Here 9 crystals of space group Pm appear with their density, volume per atom and minimum direct gap, each computed with r2SCAN+rVV10 using VASP.

```json
[
  {"crystal": "Bi3SbTe4Se2", "density (g/cm³)": 7.21, "volume per atom (Å³)": 32.6, "minimum direct gap (eV)": 0.43},
  {"crystal": "GeSb2Te3Se", "density (g/cm³)": 6.17, "volume per atom (Å³)": 29.9, "minimum direct gap (eV)": 0.42},
  {"crystal": "Ga6Sb3As2P", "density (g/cm³)": 5.35, "volume per atom (Å³)": 25.0, "minimum direct gap (eV)": 0.38},
  {"crystal": "Ge3PbSe4", "density (g/cm³)": 6.18, "volume per atom (Å³)": 24.9, "minimum direct gap (eV)": 1.11},
  {"crystal": "SnSeS", "density (g/cm³)": 5.14, "volume per atom (Å³)": 24.7, "minimum direct gap (eV)": 1.10},
  {"crystal": "Ge4TeSe2S", "density (g/cm³)": 5.20, "volume per atom (Å³)": 24.3, "minimum direct gap (eV)": 0.99},
  {"crystal": "Sn2SeS3", "density (g/cm³)": 4.78, "volume per atom (Å³)": 23.9, "minimum direct gap (eV)": 1.46},
  {"crystal": "Ge5Sn3Se4S4", "density (g/cm³)": 5.10, "volume per atom (Å³)": 23.7, "minimum direct gap (eV)": 1.14},
  {"crystal": "Ge8Se7S", "density (g/cm³)": 5.17, "volume per atom (Å³)": 23.4, "minimum direct gap (eV)": 1.06}
]
```

A higher density tends to go with a larger volume per atom. Ge8Se7S breaks the pattern relative to Sn2SeS3. Its density is higher (5.17 g/cm³ against 4.78 g/cm³), and still its volume per atom is smaller (23.4 Å³ against 23.9 Å³).

Mean atomic mass divided by volume per atom gives the density. If the mass is in u and the volume in Å³, the result times 1.6605 is the density in g/cm³. Of the crystals, 3 contain antimony. Their mean volume per atom is 29.2 Å³, compared with 24.1 Å³ for the rest. Of all entries, Bi3SbTe4Se2 reaches the largest volume per atom (32.6 Å³), while Ge8Se7S stays at the smallest (23.4 Å³).